# Results for crystals of three elements: longitudinal speed of sound, shear modulus, maximum zone-centre phonon frequency without LO shift and density

The table below lists the longitudinal speed of sound, shear modulus, maximum zone-centre phonon frequency without LO shift and density of 9 crystals of three elements, calculated with SevenNet-0 in SevenNet.

```
crystal	structure	longitudinal speed of sound (km/s)	shear modulus (GPa)	max. phonon at Γ, no LO shift (cm⁻¹)	density (g/cm³)
HfSi5N8	Pm	8.02	63.0	1061.6	4.391
Al3InO6	R3	8.05	96.5	680.8	4.990
MgZn4O5	I-4m2	6.02	38.5	590.2	4.900
HfNbN2	P-3m1	6.31	103.1	589.8	10.953
Mg5SnO6	C2/m	6.71	43.7	541.2	4.282
Zr10Al3Sn3	P-62m	4.67	31.1	267.0	6.310
NbRe2Mo	C2/m	4.91	41.3	203.2	14.531
MnPbSe2	I4_1/amd	3.80	26.0	165.2	7.049
Tl2PBr	P4/mmm	2.47	7.5	98.0	8.556
```

- In most cases, the crystals with the higher longitudinal speed of sound also showed the higher shear modulus.
- HfSi5N8 and HfNbN2 went against the tendency. The longitudinal speed of sound was higher for HfSi5N8 (8.02 km/s) than for HfNbN2 (6.31 km/s), while the shear modulus of HfSi5N8 (63.0 GPa) was lower than that of HfNbN2 (103.1 GPa).
- At the top of the range for shear modulus was HfNbN2 with 103.1 GPa. At the bottom was Tl2PBr with 7.5 GPa.